For this report, 9 crystals that contain aluminium were studied. Their basal-plane Drude plasma energy, basal-plane phonon-limited resistivity at 300 K, volume per atom and basal-plane product of resistivity and mean free path, as calculated with PBEsol in the unnamed plane-wave code, are shown in the table.

```
crystal,structure,basal-plane Drude plasma energy (eV),basal-plane phonon-limited resistivity at 300 K (μΩ cm),volume per atom (Å³),basal-plane product of resistivity and mean free path (×10⁻¹⁶ Ω m²)
AlGaCo2,P4/mmm,4.237,5.13,11.34,14.236
Al3CoNi2,P-3m1,5.559,8.67,11.59,8.093
AlRu2Si,P4/mmm,6.692,6.42,12.65,8.868
AlCuIr,P3m1,5.902,17.02,13.39,9.568
TaAl2Ru3,P4/mmm,4.987,8.73,14.03,14.166
Ta2Al3Co,R-3m,3.510,39.71,14.40,13.376
HfAl3,I4/mmm,4.939,9.64,16.91,14.879
LaAl4,I4/mmm,4.922,21.92,20.76,14.296
SrAl2Ga2,P-3m1,5.184,23.19,23.48,12.492
```

AlRu2Si has the highest basal-plane Drude plasma energy in the table (6.692 eV), while the lowest basal-plane Drude plasma energy belongs to Ta2Al3Co (3.510 eV). The basal-plane Drude plasma energy and the basal-plane product of resistivity and mean free path tend to move in opposite directions, so a higher basal-plane Drude plasma energy usually comes with a smaller basal-plane product of resistivity and mean free path. HfAl3 departs from this tendency: its basal-plane Drude plasma energy is higher than that of Ta2Al3Co (4.939 eV against 3.510 eV), yet its basal-plane product of resistivity and mean free path is larger (14.879 ×10⁻¹⁶ Ω m² against 13.376 ×10⁻¹⁶ Ω m²).